Bulk modulus and maximum zone-centre phonon frequency without LO shift for crystals of space group Cmcm that contain oxygen

The table lists the bulk modulus and maximum zone-centre phonon frequency without LO shift of 11 crystals of space group Cmcm that contain oxygen, calculated with SevenNet-0 in SevenNet.

| crystal | bulk modulus (GPa) | max. phonon at Γ, no LO shift (cm⁻¹) |
|---|---|---|
| Ti2AlO5 | 177.45 | 749.19 |
| MgGe2O5 | 163.31 | 821.55 |
| Sc2SnO5 | 147.73 | 711.78 |
| MgHf2O5 | 140.73 | 689.11 |
| MgZr2O5 | 137.00 | 678.28 |
| TaPO4 | 115.38 | 972.24 |
| TaCrO4 | 88.52 | 923.23 |
| NbCrO4 | 85.47 | 910.58 |
| AsPO4 | 80.75 | 1034.73 |
| MgWO4 | 47.94 | 921.63 |
| BaSO4 | 43.25 | 1038.33 |

The bulk modulus tends to be lower where the maximum zone-centre phonon frequency without LO shift is higher. Ti2AlO5 and MgZr2O5 go against this. Ti2AlO5 has the higher maximum zone-centre phonon frequency without LO shift (749.19 cm⁻¹ against 678.28 cm⁻¹), yet its bulk modulus is higher: 177.45 GPa against 137.00 GPa.